Calculations with r2SCAN in the unnamed code supplied the distance to the site's neighbours, change in volume per atom and gap between filled and empty levels of the 13 point defects in crystals that contain tantalum shown in the table.

```
crystal    crystal structure                      defect  mean distance to neighbours (Å)  change in volume (%)  gap between filled and empty levels (eV)
Li7TaO6                   R3  Na-doped, cell of 28 atoms                            2.189                 3.536                                       4.9
ScTaO4                  P2/c   Y-doped, cell of 24 atoms                            2.242                 2.411                                       4.7
K3TaO8                 I-42m  Nb-doped, cell of 48 atoms                            2.030                -0.036                                       3.5
TaGaO4                  P2/c  Se-doped, cell of 24 atoms                            2.393                 6.471                                       2.3
TaInO4                  P2/c                     3.12% P                            2.428                 2.485                                       1.4
MgTa2O6             P4_2/mnm   P-doped, cell of 36 atoms                            2.389                 3.747                                       1.2
TaAs                  I4_1md   V-doped, cell of 36 atoms                            2.560                -0.624                                       0.0
TaNbO5                  Immm  Ti-doped, cell of 28 atoms                            1.933                -0.733                                       0.0
KTaO3       cubic perovskite                     16.7% N                            2.053                 2.263                                       0.0
LuTa2InO8                 P2  Zr-doped, cell of 48 atoms                            2.127                -0.150                                       0.0
TaNbN2                Cmc2_1  Mo-doped, cell of 32 atoms                            2.223                -0.465                                       0.0
Ba5Ta4O15              P-3m1  Cs-doped, cell of 24 atoms                            2.920                 1.017                                       0.0
Ta4As3P                   C2                      25% Ge                            2.631                 0.683                                       0.0
```

The change in volume per atom is largest for Se-doped TaGaO4, with 6.471 %, and smallest for Ti-doped TaNbO5, with -0.733 %. Crystals with a larger gap between filled and empty levels generally have a larger change in volume per atom as well. Take Y-doped ScTaO4 and P-doped MgTa2O6. The gap between filled and empty levels of Y-doped ScTaO4 is larger, 4.7 eV against 1.2 eV, but its change in volume per atom, 2.411 %, is smaller than that of P-doped MgTa2O6, 3.747 %.